The following table summarizes calculated minimum optical phonon frequency, density and lattice parameter a for 11 crystals of space group Im-3 that contain oxygen. The calculations employed MACE-MPA-0 as implemented in MACE.

```json
[
  {"crystal": "MgV4Mn3O12", "min. optical phonon at Γ (cm⁻¹)": -243, "density (g/cm³)": 4.6, "a (Å)": 7.485},
  {"crystal": "SrV4Mn3O12", "min. optical phonon at Γ (cm⁻¹)": -269, "density (g/cm³)": 4.9, "a (Å)": 7.577},
  {"crystal": "Zr4Zn3SnO12", "min. optical phonon at Γ (cm⁻¹)": -122, "density (g/cm³)": 5.8, "a (Å)": 7.949},
  {"crystal": "V4Mn3PbO12", "min. optical phonon at Γ (cm⁻¹)": -236, "density (g/cm³)": 5.8, "a (Å)": 7.594},
  {"crystal": "SrCu7O12", "min. optical phonon at Γ (cm⁻¹)": 124, "density (g/cm³)": 5.9, "a (Å)": 7.397},
  {"crystal": "Mg3Hf4SnO12", "min. optical phonon at Γ (cm⁻¹)": -120, "density (g/cm³)": 7.5, "a (Å)": 7.852},
  {"crystal": "Hf4Zn3SnO12", "min. optical phonon at Γ (cm⁻¹)": -97, "density (g/cm³)": 8.3, "a (Å)": 7.867},
  {"crystal": "Hf4Cu3SnO12", "min. optical phonon at Γ (cm⁻¹)": -78, "density (g/cm³)": 8.5, "a (Å)": 7.808},
  {"crystal": "Hf4Cd3SnO12", "min. optical phonon at Γ (cm⁻¹)": -110, "density (g/cm³)": 8.6, "a (Å)": 8.062},
  {"crystal": "CaCu3Os4O12", "min. optical phonon at Γ (cm⁻¹)": 93, "density (g/cm³)": 9.2, "a (Å)": 7.538},
  {"crystal": "Hf4Hg3SnO12", "min. optical phonon at Γ (cm⁻¹)": -100, "density (g/cm³)": 10.1, "a (Å)": 8.118}
]
```

The minimum optical phonon frequency generally follows the density, being higher in crystals whose density is higher. A counterexample is given by Hf4Cd3SnO12 and SrCu7O12. With a density of 8.6 g/cm³, Hf4Cd3SnO12 exceeds SrCu7O12 (5.9 g/cm³) in this respect, but its minimum optical phonon frequency, -110 cm⁻¹, is lower than the 124 cm⁻¹ found for SrCu7O12. Among the crystals considered, Hf4Hg3SnO12 has the highest density (10.1 g/cm³), while MgV4Mn3O12 has the lowest (4.6 g/cm³). V4Mn3PbO12 and SrCu7O12 are almost identical in density, with 5.8 g/cm³ and 5.9 g/cm³, but differ markedly in minimum optical phonon frequency: -236 cm⁻¹ against 124 cm⁻¹. Crystals that contain vanadium, 3 in number, show a mean density of 5.1 g/cm³, whereas the others show a mean of 8.0 g/cm³.

The phonon frequencies are tabulated with imaginary values reported as negative numbers. Any such value signals that the structure is not stable in this configuration.